## Table of outward shift of the neighbours, maximum gap near the Fermi level and maximum shift of a host atom for point defects in crystals that contain lanthanum

Below are 10 point defects in crystals that contain lanthanum with their outward shift of the neighbours, maximum gap near the Fermi level and maximum shift of a host atom. The values come from calculations with PBEsol, run in VASP 6.6.1.

| crystal | crystal structure | defect | mean outward shift of neighbours (Å) | max. gap near the Fermi level (eV) | max. shift of a host atom (Å) |
|---|---|---|---|---|---|
| La2AlFeO6 | R-3 | Fe vacancy, cell of 39 atoms | 0.10 | 0.630 | 0.15 |
| LaCuO2 | R-3m | O vacancy, cell of 31 atoms | −0.25 | 1.303 | 0.25 |
| La2Ti2SiO9 | C2/m | O vacancy (site 1 of 7), cell of 27 atoms | −0.29 | 1.493 | 0.52 |
| La2NCl3 | Ibam | Cl-on-N antisite, cell of 24 atoms | 0.45 | 2.800 | 0.62 |
| LaAgF4 | R-3m | Ag vacancy, cell of 23 atoms | 0.28 | 2.916 | 0.43 |
| La5YO9 | Cm | O vacancy (site 9 of 9), cell of 29 atoms | 0.01 | 2.918 | 0.07 |
| LaYTa2O8 | C2 | Ta vacancy (site 2 of 2), cell of 23 atoms | −0.51 | 2.943 | 1.84 |
| LaYNb2O8 | C2 | La-on-Nb antisite (site 1 of 2), cell of 24 atoms | 0.39 | 3.519 | 0.57 |
| LaLuO3 | P-3m1 | Lu vacancy, cell of 29 atoms | 0.21 | 4.162 | 0.40 |
| LaYAl2O6 | R32 | Y-on-La antisite, cell of 40 atoms | −0.10 | 4.656 | 0.10 |

Knowing the outward shift of the neighbours does not help to predict the maximum gap near the Fermi level in this set. The largest value of the maximum gap near the Fermi level is 4.656 eV, for the Y-on-La antisite in LaYAl2O6. The smallest is 0.630 eV, for the Fe vacancy in La2AlFeO6. Among the crystals, 4 contain yttrium. On average, their maximum gap near the Fermi level is 3.509 eV. The remaining crystals average 2.217 eV.